For 9 films that contain zinc, the mean nearest-neighbour distance, work function and band gap were calculated with AM05 in SIESTA 5.4.2 and are given below.

```
crystal          crystal structure                     film  mean nearest-neighbour distance (Å)  work function (eV)  band gap (eV)
Zn3SeO2(10-10)                   –   8 Å, Se at the surface                               2.0303               4.073          0.000
LiZn2Hg(0001)                    –   7 Å, Zn at the surface                               2.7264               2.946          0.000
Ti3ZnFe2(110)                    –  12 Å, Zn at the surface                               2.5096               4.309          0.000
La2ZnCd(110)                     –  11 Å, Zn at the surface                               3.1767               2.127          0.000
Li2ZnPd4Sn(110)                  –   9 Å, Zn at the surface                               2.5661               3.700          0.000
MgZn3O4(010)                  Amm2                    3.9 Å                               1.9143               4.916          0.000
ZnAl4Cu(100)                  I422                    6.2 Å                               2.5114               4.139          0.000
VZn3(111)               Cu3Au type                    8.7 Å                               2.5514               3.713          0.000
Mg3Zn5Al2(100)                   –   8 Å, Al at the surface                               2.6913               4.066          0.000
```

Where the mean nearest-neighbour distance is larger, the work function is usually smaller. Ti3ZnFe2(110) and Zn3SeO2(10-10) do not follow this: Ti3ZnFe2(110) has the larger mean nearest-neighbour distance (2.5096 Å against 2.0303 Å), but its work function is larger (4.309 eV against 4.073 eV). Of all entries, the mean nearest-neighbour distance is largest for La2ZnCd(110), at 3.1767 Å, and smallest for MgZn3O4(010), at 1.9143 Å.